### Maximum shift of a host atom, defect formation energy and outward shift of the neighbours of lanthanum vacancies

Below are calculated values of maximum shift of a host atom, defect formation energy and outward shift of the neighbours for 8 lanthanum vacancies. The calculations used MACE-MPA-0+D3(BJ) in MACE 0.3.16.

```
crystal   crystal structure                                                                 defect  max. shift of a host atom (Å)  defect formation energy (eV)  mean outward shift of neighbours (Å)
La2SO2                P-3m1                                           La vacancy, cell of 29 atoms                           0.40                          9.55                                 0.399
La4Se3O4               Amm2                             La vacancy (site 1 of 3), cell of 32 atoms                           0.84                          9.05                                 0.381
La2SeO2                C2/m  La vacancy, +1% biaxial strain in the (10-10) plane, cell of 29 atoms                           0.38                          9.12                                 0.340
LaCeO3                 P3m1                                           La vacancy, cell of 29 atoms                           0.63                          3.79                                 0.314
LaYO3                  P3m1                                           La vacancy, cell of 29 atoms                           0.78                         11.95                                 0.285
LaTaO4               Cmc2_1                                           La vacancy, cell of 23 atoms                           0.96                         12.27                                 0.097
LaAlO3               I4/mcm                                           La vacancy, cell of 39 atoms                           0.28                         12.20                                 0.093
LaYAl2O6                R32                                           La vacancy, cell of 39 atoms                           0.09                         12.75                                 0.085
```

The defect formation energy is highest for the La vacancy in LaYAl2O6, with 12.75 eV. It is lowest for the La vacancy in LaCeO3, with 3.79 eV. The defect formation energy tends to fall as the outward shift of the neighbours rises. Some crystals do not follow this. The La vacancy in La2SO2 and the La vacancy in LaCeO3 do not fit the tendency. The outward shift of the neighbours is 0.399 Å for the La vacancy in La2SO2 and 0.314 Å for the La vacancy in LaCeO3. The defect formation energy is 9.55 eV for the La vacancy in La2SO2 and 3.79 eV for the La vacancy in LaCeO3, so the defect formation energy of the La vacancy in La2SO2 is higher. Only neutral defects are considered. Their energies assume exchange of atoms with the pure elements.